# Calculated band gap and volume per atom for crystals of space group I4mm that contain oxygen

For 10 crystals of space group I4mm that contain oxygen, we calculated the band gap and volume per atom with LDA in SIESTA 5.4.2, and the results are listed in the table.

| crystal | band gap (eV) | volume per atom (Å³) |
|---|---|---|
| ReW3O12 | 0.00 | 13.44 |
| BaSrMoO4 | 0.00 | 14.22 |
| ZnSn7O8 | 0.00 | 16.65 |
| CrW3O12 | 0.00 | 13.18 |
| CdSnO2 | 0.64 | 17.74 |
| TaNbO5 | 1.11 | 18.48 |
| ZrWO5 | 1.21 | 19.16 |
| HfWO5 | 1.32 | 18.84 |
| WGeO5 | 1.74 | 16.03 |
| WSnO5 | 1.97 | 18.51 |

Take TaNbO5 and WSnO5. Their volumes per atom are close, 18.48 Å³ and 18.51 Å³, while their band gaps are clearly apart, 1.11 eV and 1.97 eV. On the whole, volume per atom and band gap move in the same direction here. Crystals with a larger volume per atom mostly show a larger band gap. A counterexample is TaNbO5, which has a larger volume per atom than WGeO5 (18.48 Å³ against 16.03 Å³) and still a band gap that is smaller (1.11 eV against 1.74 eV).